## Survey of mean nearest-neighbour distance and longitudinal speed of sound across crystals of space group Pm

We consider 10 crystals of space group Pm. Their mean nearest-neighbour distance and longitudinal speed of sound were computed in UPET at the PET-OMAD-S level and are listed below. The mean atomic mass depends only on the formula. It is therefore not an outcome of the calculations.

```
crystal     mean nearest-neighbour distance (Å)  mean atomic mass (u)  longitudinal speed of sound (km/s)
Ge5Pb3                                     2.60                 123.1                                 2.9
Cd6Te3Se2S                                 2.64                 103.9                                 3.4
AlGa2InSb4                                 2.67                  96.0                                 3.9
Hf5Pt3Si8                                  2.52                 106.4                                 4.5
Ga2InBAs4                                  2.29                  70.6                                 4.7
TiPtSiGe                                   2.53                  85.9                                 4.8
Ga2In2AsN3                                 2.05                  60.8                                 5.1
ZrHf3Si4                                   2.57                  92.4                                 5.3
Ti4Ge3C                                    2.19                  52.7                                 5.5
AlGaIn2N4                                  1.97                  47.8                                 6.5
```

On the whole, the mean atomic mass is lower where the longitudinal speed of sound is higher. This is a tendency, not a law. ZrHf3Si4 is an exception. Its longitudinal speed of sound is higher than that of Ga2InBAs4 (5.3 km/s against 4.7 km/s). Yet its mean atomic mass, 92.4 u, is higher than that of Ga2InBAs4, 70.6 u. The longitudinal speed of sound reaches its maximum for AlGaIn2N4 and its minimum for Ge5Pb3. The two values are 6.5 km/s and 2.9 km/s. Such calculations do not settle whether these crystals can all be made. Some have only been described on paper.